The table lists 11 sheets that contain gallium together with their electron affinity, ionisation energy and minimum direct gap. All values were calculated with HSE06@PBE in GPAW 26.7.0. All crystal structures had been optimized with r2SCAN+D3(BJ) before the calculations.

```
crystal                    form  electron affinity (eV)  ionisation energy (eV)  minimum direct gap (eV)
Ga4TeSe3               2 layers                     3.8                     5.8                      2.1
Ga5InTe6           single layer                     3.3                     5.3                      2.0
GaTe                   3 layers                     3.7                     5.0                      1.7
GaSe                   4 layers                     3.6                     5.6                      2.0
AlGaTe2                2 layers                     3.5                     5.5                      2.5
Ga3InSe4               2 layers                     3.9                     6.0                      2.1
Ga3In3Se4S2        single layer                     3.9                     6.3                      2.6
GaS          parallel, S over S                     3.5                     6.6                      3.4
GaIn2Se3           single layer                     3.9                     6.3                      2.5
GaIn3Te4           single layer                     3.7                     5.7                      2.1
Ga2In4TeSe5            2 layers                     4.3                     5.8                      1.6
```

Look at the column for the minimum direct gap. Its largest entry, 3.4 eV, is that of GaS. Its smallest entry, 1.6 eV, is that of Ga2In4TeSe5. Compare any two crystals in the table. In most cases, the one with the larger minimum direct gap also has the higher ionisation energy. AlGaTe2 and Ga2In4TeSe5 run against this tendency. Although AlGaTe2 has the larger minimum direct gap (2.5 eV, compared with 1.6 eV for Ga2In4TeSe5), its ionisation energy of 5.5 eV is lower than the 5.8 eV of Ga2In4TeSe5. Some crystals here contain tellurium, namely 6 of them. Their minimum direct gap averages 2.0 eV. The rest average 2.5 eV.